## Table of gap between filled and empty levels and outward shift of the neighbours for point defects in crystals that contain oxygen

All values of gap between filled and empty levels and outward shift of the neighbours in this table come from PBEsol calculations performed with Quantum ESPRESSO on 14 point defects in crystals that contain oxygen.

\begin{tabular}{lrrrr}
\hline
crystal & crystal structure & defect & gap between filled and empty levels (eV) & mean outward shift of neighbours (Å) \\
\hline
LaYAl2O6 & R32 & Al-on-Y antisite, cell of 40 atoms & 4.22 & -0.40 \\
SiO2 & Ima2 & O vacancy (site 1 of 3), cell of 35 atoms & 5.40 & -0.31 \\
LiCu3O2 & R-3m & Li vacancy, cell of 23 atoms & 0.00 & -0.11 \\
ZrTiO4 & Pnc2 & Ti-on-Zr antisite, cell of 24 atoms & 2.86 & -0.09 \\
InGaZnO4 & Imma & O vacancy (next to 1 Ga, 2 In and 1 Zn), cell of 27 atoms & 0.72 & -0.07 \\
Si3GeO8 & C2/m & O vacancy (site 1 of 3), cell of 35 atoms & 3.38 & -0.05 \\
CdO & rock salt & O vacancy, cell of 31 atoms & 0.26 & -0.02 \\
TaNb2VO10 & P-4 & Ta-on-Nb antisite, cell of 28 atoms & 2.14 & 0.00 \\
LaYO3 & P3m1 & O vacancy (site 8 of 9), cell of 44 atoms & 0.49 & 0.02 \\
MgTiO3 & C2/m & O vacancy (5-fold site), cell of 29 atoms & 0.47 & 0.06 \\
Zr3HfO8 & P-4m2 & Hf vacancy, cell of 47 atoms & 0.16 & 0.09 \\
Li2O & antifluorite & Li vacancy, cell of 23 atoms & 0.00 & 0.09 \\
Li2TaNbO6 & R3 & Li vacancy (site 1 of 2), cell of 39 atoms & 0.00 & 0.10 \\
SnPbO3 & cubic perovskite & Pb vacancy, cell of 39 atoms & 0.00 & 0.16 \\
\hline
\end{tabular}

Averaged over the 3 entries that contain lithium, the gap between filled and empty levels is 0.00 eV, whereas the remaining crystals average 1.83 eV. Moving to entries with a larger outward shift of the neighbours, one usually finds that the gap between filled and empty levels is smaller. Compared with the Li vacancy in LiCu3O2, the O vacancy in LaYO3 has a larger outward shift of the neighbours (0.02 Å vs. -0.11 Å) and still a larger gap between filled and empty levels (0.49 eV vs. 0.00 eV), contrary to the trend.